**Distance to the site's neighbours and maximum gap near the Fermi level across point defects in crystals that contain gallium**

Using r2SCAN as implemented in the unnamed plane-wave code, we obtain the distance to the site's neighbours and maximum gap near the Fermi level of 8 point defects in crystals that contain gallium, shown in the table.

```
crystal     crystal structure                             defect  mean distance to neighbours (Å)  max. gap near the Fermi level (eV)
Sc2AlGaO6                  Cm          N-doped, cell of 40 atoms                           2.0725                                1.89
Ga3B4P7                 I-4m2                           16.7% Ge                           2.3049                                0.30
AlGa3P2N2                  Cm          S-doped, cell of 32 atoms                           2.3949                                0.90
GaIn2P3                  P3m1                           4.17% Si                           2.4709                                0.95
Ga6Se5S                     –  Cl-doped, sheet, cell of 36 atoms                           2.5329                                2.18
GaInAsP                   R3m          S-doped, cell of 28 atoms                           2.5747                                0.73
GaIn3SbP3                 R3m         Cd-doped, cell of 32 atoms                           2.6260                                0.42
Al5GaAs2P4               P3m1         Pb-doped, cell of 48 atoms                           2.6438                                0.83
```

Knowing the maximum gap near the Fermi level of a crystal here says little about its distance to the site's neighbours. The largest distance to the site's neighbours belongs to Pb-doped Al5GaAs2P4, with 2.6438 Å. At the other end, the distance to the site's neighbours of N-doped Sc2AlGaO6 is smallest, with 2.0725 Å.